# Calculated Debye temperature, minimum optical phonon frequency, density and shear modulus for crystals that contain silicon

Below, Debye temperature, minimum optical phonon frequency, density and shear modulus for 13 crystals that contain silicon. All of it was calculated in UPET 0.3.1 at the PET-OMAD-S level.

| crystal | structure | elastic Debye temperature (K) | min. optical phonon at Γ (cm⁻¹) | density (g/cm³) | shear modulus (GPa) |
|---|---|---|---|---|---|
| Nb2SiN | P4/mmm | 481.16 | −188.2 | 6.9 | 82.4 |
| HfV2Si3 | Cmmm | 378.38 | 31.1 | 7.1 | 53.5 |
| Si7Sn | R3m | 430.27 | 49.3 | 3.0 | 39.5 |
| ZrSi3Ge3C | P3m1 | 374.84 | 53.7 | 4.3 | 39.5 |
| PdPtSi2 | Pmn2_1 | 344.21 | 58.5 | 10.1 | 64.0 |
| SrCu2SiS4 | I-42m | 288.11 | 60.8 | 4.0 | 21.4 |
| Si7Ge3 | Imm2 | 454.29 | 82.5 | 3.3 | 47.3 |
| HfTaSi | Fmmm | 352.87 | 102.6 | 12.7 | 95.3 |
| Si3GeSnC3 | Cm | 603.46 | 114.4 | 4.7 | 89.9 |
| CaPd2Si2 | I4/mmm | 342.31 | 119.5 | 6.0 | 42.0 |
| Si2CN4 | P2_1/m | 986.74 | 124.9 | 3.3 | 124.9 |
| HfMo2Si6 | C222 | 560.61 | 132.2 | 7.1 | 119.3 |
| TiNiSi | Pnma | 597.50 | 150.1 | 5.8 | 104.1 |

Si2CN4 has the highest shear modulus in the table, 124.9 GPa, while SrCu2SiS4 has the lowest, 21.4 GPa. Sort by Debye temperature and the shear modulus mostly climbs along, though a few crystals step out of line. Take Si7Sn and PdPtSi2: the Debye temperature is higher for Si7Sn (430.27 K against 344.21 K), but the shear modulus is lower (39.5 GPa against 64.0 GPa). The same thing happens with Si7Ge3 and HfTaSi. Si7Ge3 has the higher Debye temperature of the two, 454.29 K compared with 352.87 K, and still its shear modulus of 47.3 GPa is lower than that of HfTaSi, which is 95.3 GPa. We write imaginary phonon frequencies as negative numbers in this table. So a negative entry says the structure is not stable in the form shown.